Band gap, ionisation energy and electron affinity for films with (100) faces that contain germanium

The following table gives band gap, ionisation energy and electron affinity for 11 films with (100) faces that contain germanium. These are calculated values, obtained with GPAW 26.7.0 at the HSE06@PBE level. The geometries used here are those obtained from an earlier relaxation with r2SCAN.

```
crystal          crystal structure              film  band gap (eV)  ionisation energy (eV)  electron affinity (eV)
SiGe2(100)                    C2/m  17.8 Å, H-capped           1.34                    4.62                    3.28
Si2Ge3Sn(100)                I-4m2   8.1 Å, H-capped           1.47                    4.66                    3.18
SiGe4(100)                    C2/m  17.2 Å, H-capped           1.29                    4.73                    3.44
Si2Ge(100)                    Imm2   7.8 Å, H-capped           1.89                    4.99                    3.11
GeSiC2(100)                  P-4m2  11.0 Å, H-capped           2.78                    5.24                    2.46
SiGe5(100)                   I-4m2   4.0 Å, H-capped           2.73                    5.28                    2.55
BaLi2GeS4(100)               I-42m            16.7 Å           3.23                    6.82                    3.59
LaTaSiGeO8(100)              I-4m2             3.5 Å           3.93                    7.88                    3.95
ZrGeO4(100)                   Cmmm            13.1 Å           2.81                    8.98                    6.17
HfGeO4(100)                   Cmmm            12.9 Å           2.92                    9.12                    6.20
GeSnO4(100)                P-42_1m             6.9 Å           3.40                    9.29                    5.89
```

Crystals whose ionisation energy is higher mostly show a larger electron affinity as well. Compare GeSiC2(100) with SiGe2(100): ionisation energy 5.24 eV against 4.62 eV, electron affinity 2.46 eV against 3.28 eV. Here the higher ionisation energy comes with a smaller electron affinity, contrary to the tendency. For the 4 entries that contain oxygen, the mean electron affinity is 5.55 eV. The remaining entries have a mean of 3.09 eV.